For 11 crystals of space group Cc, the mean nearest-neighbour distance and minimum direct gap have been calculated with LDA, using CP2K. The results are collected in the table below.

<table>
<tr><th>crystal</th><th>mean nearest-neighbour distance (Å)</th><th>minimum direct gap (eV)</th></tr>
<tr><td>SiGe</td><td>2.35</td><td>0.5</td></tr>
<tr><td>BiSbN2O</td><td>2.12</td><td>0.6</td></tr>
<tr><td>Na4GeO3</td><td>2.04</td><td>2.1</td></tr>
<tr><td>TiGeN2O</td><td>1.78</td><td>2.7</td></tr>
<tr><td>Si5GeP8</td><td>2.23</td><td>0.5</td></tr>
<tr><td>BiSbS3</td><td>2.56</td><td>0.7</td></tr>
<tr><td>Na4SnO3</td><td>2.14</td><td>2.0</td></tr>
<tr><td>Na4PbO3</td><td>2.18</td><td>2.3</td></tr>
<tr><td>AlIn2P3</td><td>2.40</td><td>1.4</td></tr>
<tr><td>Si5GeN8</td><td>1.73</td><td>4.6</td></tr>
<tr><td>SiSn</td><td>2.44</td><td>0.2</td></tr>
</table>

The mean nearest-neighbour distance ranges from 1.73 Å for Si5GeN8 to 2.56 Å for BiSbS3. Crystals with a larger minimum direct gap tend to have a smaller mean nearest-neighbour distance, although the relation is not strict. The comparison of BiSbS3 with SiGe runs against this tendency. Although the minimum direct gap of BiSbS3 is larger, at 0.7 eV compared with 0.5 eV, its mean nearest-neighbour distance of 2.56 Å is larger than the 2.35 Å of SiGe. A further exception is found for Na4PbO3 and BiSbN2O. The minimum direct gap of Na4PbO3 is larger (2.3 eV against 0.6 eV), yet its mean nearest-neighbour distance is larger than that of BiSbN2O (2.18 Å against 2.12 Å).